**Mean nearest-neighbour distance and minimum direct gap for a set of crystals that contain silver**

I calculated the mean nearest-neighbour distance and minimum direct gap of 8 crystals that contain silver with PBE+D3, using VASP 6.6.1, and collected the results in the table below. The mean atomic mass follows from the chemical formula alone, so it is not a computed result.

```
crystal	structure	mean nearest-neighbour distance (Å)	minimum direct gap (eV)	mean atomic mass (u)
CuAgO	Cmme	1.93	0.253	62.47
Na2InAgO2	I4mm	2.14	1.251	50.11
Na2TlAgO2	I4mm	2.18	1.376	65.04
KNa2AgO2	I4mm	2.22	2.226	37.49
AgGaS2	I-42d	2.35	1.048	60.43
AgCl	rock salt	2.76	3.041	71.66
AgBiS2	R-3m	2.78	1.250	95.24
AgBiSe2	R-3m	2.88	0.899	118.70
```

Of all the crystals here, AgCl has the largest minimum direct gap (3.041 eV) and CuAgO the smallest minimum direct gap (0.253 eV). The mean atomic mass and the minimum direct gap appear unrelated in this set of crystals.